### Computed density of states near the Fermi level and substitution energy for a set of point defects in crystals that contain ruthenium

The following table contains calculated values of density of states near the Fermi level and substitution energy for 8 point defects in crystals that contain ruthenium. The calculations were carried out in GPAW 26.7.0 with PBEsol.

| crystal | crystal structure | defect | DOS within 0.4 eV of the Fermi level (states/eV per atom) | substitution energy (eV) |
|---|---|---|---|---|
| Al4CuRu | R-3m | Ge-doped, cell of 24 atoms | 0.360 | -0.044 |
| PtRu2 | R32 | Pd-doped, cell of 24 atoms | 1.179 | 0.498 |
| Co3Ru | P6_3/mmc | Fe-doped, cell of 24 atoms | 1.392 | -0.349 |
| Al2Ru | P4/mmm | Ge-doped, cell of 24 atoms | 0.376 | 0.460 |
| RuO2 | P4_2/mnm | Ir-doped, cell of 24 atoms | 0.605 | 0.553 |
| Ta3Ru | P4/mmm | Au-doped, cell of 32 atoms | 0.626 | 1.445 |
| AlRu | P4/mmm | Ge-doped, −2.4% biaxial strain in the (001) plane, cell of 32 atoms | 0.676 | 0.238 |
| NbAlRu2 | Heusler | Ta-doped, cell of 32 atoms | 0.120 | -0.285 |

If the substitution energy and the density of states near the Fermi level of the crystals are compared, no clear pattern is found. The highest substitution energy in the table is found for Au-doped Ta3Ru (1.445 eV), and the lowest substitution energy for Fe-doped Co3Ru (-0.349 eV).